Results for crystals of space group P3m1: electron mean free path at 300 K, volume per atom and density

Below are 9 crystals of space group P3m1. Their electron mean free path at 300 K, volume per atom and density come from calculations with r2SCAN, run in the unnamed code.

```json
[
  {"crystal": "AgAu", "electron mean free path at 300 K (nm)": 32.0, "volume per atom (Å³)": 17.4, "density (g/cm³)": 14.5},
  {"crystal": "NbWCN", "electron mean free path at 300 K (nm)": 8.0, "volume per atom (Å³)": 10.7, "density (g/cm³)": 11.8},
  {"crystal": "In2Cu2Au", "electron mean free path at 300 K (nm)": 15.3, "volume per atom (Å³)": 17.8, "density (g/cm³)": 10.3},
  {"crystal": "ZrTaNb2N4", "electron mean free path at 300 K (nm)": 9.1, "volume per atom (Å³)": 10.9, "density (g/cm³)": 9.8},
  {"crystal": "Ga2Cu3Ag", "electron mean free path at 300 K (nm)": 10.8, "volume per atom (Å³)": 13.9, "density (g/cm³)": 8.7},
  {"crystal": "TaSiC2", "electron mean free path at 300 K (nm)": 2.2, "volume per atom (Å³)": 12.3, "density (g/cm³)": 7.9},
  {"crystal": "PdTeSe", "electron mean free path at 300 K (nm)": 6.4, "volume per atom (Å³)": 22.5, "density (g/cm³)": 7.7},
  {"crystal": "V3WSi2C2", "electron mean free path at 300 K (nm)": 3.4, "volume per atom (Å³)": 11.6, "density (g/cm³)": 7.4},
  {"crystal": "V3Al2WC2", "electron mean free path at 300 K (nm)": 6.8, "volume per atom (Å³)": 12.2, "density (g/cm³)": 7.1}
]
```

On the whole, a longer electron mean free path at 300 K goes with a higher density in this table. A few crystals may not follow this. The tendency does not hold everywhere. Take V3Al2WC2 and TaSiC2. The electron mean free path at 300 K of V3Al2WC2 is 6.8 nm and that of TaSiC2 is 2.2 nm, so V3Al2WC2 has the longer electron mean free path at 300 K. Even so, the density of V3Al2WC2 is lower than that of TaSiC2, 7.1 g/cm³ compared with 7.9 g/cm³. AgAu has the longest electron mean free path at 300 K in the table, 32.0 nm. At the other end, TaSiC2 has the shortest electron mean free path at 300 K, 2.2 nm. The 4 crystals that contain carbon have a mean electron mean free path at 300 K of 5.1 nm. For the rest, the mean is 14.7 nm.